**Density of states near the Fermi level and defect formation energy: silver vacancies**

Below are 12 silver vacancies, each with its density of states near the Fermi level and defect formation energy as calculated with PBEsol in Quantum ESPRESSO 7.5.

| crystal | crystal structure | defect | DOS within 0.4 eV of the Fermi level (states/eV per atom) | defect formation energy (eV) |
|---|---|---|---|---|
| Ag | fcc | Ag vacancy, cell of 26 atoms | 0.250 | 0.869 |
| AlAg | P3m1 | Ag vacancy (site 1 of 4), cell of 31 atoms | 0.343 | 0.986 |
| LiAg3 | P6_3/mmc | Ag vacancy, cell of 23 atoms | 0.284 | 0.945 |
| InAg3 | P-3m1 | Ag vacancy (next to 12 Ag), cell of 35 atoms | 0.283 | 1.112 |
| Ag2F | CdI2 type | Ag vacancy, cell of 26 atoms | 0.117 | 0.704 |
| BaAg5 | P6/mmm | Ag vacancy (6-fold site), cell of 35 atoms | 0.425 | 0.539 |
| Ag3Au5 | I4/mmm | Ag vacancy (next to 4 Ag and 8 Au), cell of 31 atoms | 0.271 | 0.699 |
| CdAg | CsCl type | Ag vacancy, cell of 31 atoms | 0.282 | 0.458 |
| AlCu6Ag7 | Pm | Ag vacancy (next to 8 Ag, 2 Al and 2 Cu), cell of 27 atoms | 0.305 | 0.799 |
| ScAlAg2 | Heusler | Ag vacancy, cell of 31 atoms | 0.430 | 1.011 |
| BaAg4Sb2 | R-3m | Ag vacancy (7-fold site), cell of 27 atoms | 0.209 | 0.444 |
| FeAgO2 | R-3m | Ag vacancy, cell of 27 atoms | 0.668 | -0.024 |

The density of states near the Fermi level ranges from 0.117 states/eV per atom for the Ag vacancy in Ag2F up to 0.668 states/eV per atom for the Ag vacancy in FeAgO2. Sorting by density of states near the Fermi level does not bring the defect formation energy into any clear order. The Ag vacancy in LiAg3 (density of states near the Fermi level 0.284 states/eV per atom) and the Ag vacancy in CdAg (density of states near the Fermi level 0.282 states/eV per atom) are nearly level in density of states near the Fermi level. In defect formation energy they differ clearly, 0.945 eV against 0.458 eV. All defects here are neutral. Their energies assume atoms are exchanged with the pure elements.